**Results for sheets that contain tin: work function and density of states near the Fermi level**

The table lists the work function and density of states near the Fermi level of 6 sheets that contain tin, which we calculate with LDA in GPAW with local orbitals. The structures come from a prior relaxation with PBE+D3(BJ).

```
crystal            form  work function (eV)  DOS within 0.2 eV of the Fermi level (states/eV per atom)
TaSnSe4        2 layers                 5.5                                                       0.42
ZrSnSe4        4 layers                 6.0                                                       0.29
HfSnSe4        2 layers                 6.0                                                       0.24
TiSnSe4    single layer                 5.8                                                       0.21
TiSnSe2S2  single layer                 6.1                                                       0.18
TiSnS4     single layer                 6.5                                                       0.17
```

- TaSnSe4 has the highest density of states near the Fermi level in the table (0.42 states/eV per atom), and TiSnS4 has the lowest density of states near the Fermi level (0.17 states/eV per atom).
- Sorting by work function, we find that the density of states near the Fermi level mostly falls as the work function rises.
- A comparison of ZrSnSe4 and TiSnSe4 runs against this tendency. ZrSnSe4 has the larger work function of the two (6.0 eV against 5.8 eV), while its density of states near the Fermi level (0.29 states/eV per atom) is higher than that of TiSnSe4 (0.21 states/eV per atom).
- The mean density of states near the Fermi level is 0.19 states/eV per atom among the 3 crystals that contain titanium and 0.32 states/eV per atom among the others.